Crystals of space group Fmmm: density of states near the Fermi level and Fermi velocity

The following table gathers 8 crystals of space group Fmmm, together with their density of states near the Fermi level and Fermi velocity as calculated at the PBE level in CP2K. Before these calculations, all structures were relaxed with a different method, PBEsol. The mean atomic mass is included for comparison. It follows from the formula rather than from any calculation.

```json
[
  {"crystal": "NaSn2", "DOS within 0.2 eV of the Fermi level (states/eV per atom)": 0.41, "mean Fermi velocity (×10⁵ m/s)": 9.6, "mean atomic mass (u)": 87},
  {"crystal": "TaW2", "DOS within 0.2 eV of the Fermi level (states/eV per atom)": 0.44, "mean Fermi velocity (×10⁵ m/s)": 7.8, "mean atomic mass (u)": 183},
  {"crystal": "NbW2", "DOS within 0.2 eV of the Fermi level (states/eV per atom)": 0.45, "mean Fermi velocity (×10⁵ m/s)": 8.1, "mean atomic mass (u)": 154},
  {"crystal": "Fe2Co", "DOS within 0.2 eV of the Fermi level (states/eV per atom)": 0.60, "mean Fermi velocity (×10⁵ m/s)": 4.2, "mean atomic mass (u)": 57},
  {"crystal": "Nb2W", "DOS within 0.2 eV of the Fermi level (states/eV per atom)": 0.86, "mean Fermi velocity (×10⁵ m/s)": 5.9, "mean atomic mass (u)": 123},
  {"crystal": "ReMo2", "DOS within 0.2 eV of the Fermi level (states/eV per atom)": 0.87, "mean Fermi velocity (×10⁵ m/s)": 6.7, "mean atomic mass (u)": 126},
  {"crystal": "Ta2W", "DOS within 0.2 eV of the Fermi level (states/eV per atom)": 0.92, "mean Fermi velocity (×10⁵ m/s)": 5.6, "mean atomic mass (u)": 182},
  {"crystal": "TiW2", "DOS within 0.2 eV of the Fermi level (states/eV per atom)": 0.98, "mean Fermi velocity (×10⁵ m/s)": 4.6, "mean atomic mass (u)": 139}
]
```

As a rule, though not without exceptions, the crystals whose density of states near the Fermi level is higher are those whose Fermi velocity is lower. Contrary to this tendency, ReMo2 has a higher density of states near the Fermi level than Fe2Co (0.87 states/eV per atom against 0.60 states/eV per atom), while its Fermi velocity is higher (6.7 ×10⁵ m/s against 4.2 ×10⁵ m/s). The density of states near the Fermi level ranges from 0.41 states/eV per atom for NaSn2 up to 0.98 states/eV per atom for TiW2.